All values in this table were calculated with rVV10, using the unnamed code. It covers the maximum gap near the Fermi level, substitution energy and change in volume per atom of 6 point defects in crystals that contain nitrogen.

| crystal | crystal structure | defect | max. gap near the Fermi level (eV) | substitution energy (eV) | change in volume (%) |
|---|---|---|---|---|---|
| HgCN2 | P2_1/c | As-doped, cell of 32 atoms | 1.537 | 0.29 | 7.304 |
| BN | P6_3/mmc | Zn-doped, cell of 48 atoms | 3.188 | 6.61 | 4.396 |
| AlB5N6 | Cm | Se-doped, cell of 36 atoms | 0.838 | 4.85 | 3.888 |
| PdN2O6 | P2_1/c | Si-doped, cell of 36 atoms | 0.607 | -4.52 | 2.768 |
| AgNO2 | Imm2 | S-doped, cell of 32 atoms | 0.460 | -1.56 | 1.166 |
| AlB6N7 | R3 | C-doped, cell of 56 atoms | 2.231 | 4.14 | 1.034 |

In most cases, the crystals with the higher substitution energy also showed the larger maximum gap near the Fermi level. Against the tendency, Se-doped AlB5N6 shows a higher substitution energy than As-doped HgCN2 (4.85 eV vs. 0.29 eV), while its maximum gap near the Fermi level is smaller (0.838 eV vs. 1.537 eV). Of the entries, 3 contain boron. Their mean maximum gap near the Fermi level was 2.086 eV, against 0.868 eV for the others.

The defects were treated as neutral. Energies were referenced to exchange of atoms with the pure elements.